Using MACE-MPA-0+D3(BJ) in MACE, we calculated the volume per atom and density of 15 crystals of space group C2/m, which the table below summarizes. No calculation enters the mean atomic mass, which is fixed by the chemical formula.

```
crystal,volume per atom (Å³),density (g/cm³),mean atomic mass (u)
AlCl3,22.9,2.42,33.33
Sc2Si2O7,11.7,3.34,23.46
NbS2Cl2,21.7,3.49,45.59
Sr2MgB2O6,11.5,4.17,28.83
NaCrO2,10.6,4.19,26.75
Zn2P2O7,10.9,4.20,27.70
Zr3Se2S4,22.8,4.52,62.21
Sr2ZnB2O6,11.7,4.63,32.57
Zn2As2O7,12.2,4.84,35.69
Y2Sc9GaN12,11.6,4.87,34.18
NbNO,13.9,4.88,40.97
Ga2Se5,25.2,5.03,76.33
Hg3Bi2S2Cl8,26.8,5.66,91.16
ZrHf2Se2S4,22.5,6.02,81.60
Bi2IBr,38.1,6.81,156.19
```

- Bi2IBr has the largest volume per atom in the table, and NaCrO2 has the smallest volume per atom.
- A larger volume per atom is, in most cases, accompanied by a higher mean atomic mass.
- The trend does not hold for AlCl3 and NbS2Cl2. Although the volume per atom of AlCl3 is larger (22.9 Å³ compared with 21.7 Å³), its mean atomic mass is lower, at 33.33 u against 45.59 u.
- Averaged over the 7 crystals that contain oxygen, the volume per atom is 11.8 Å³, against 23.9 Å³ for the other crystals.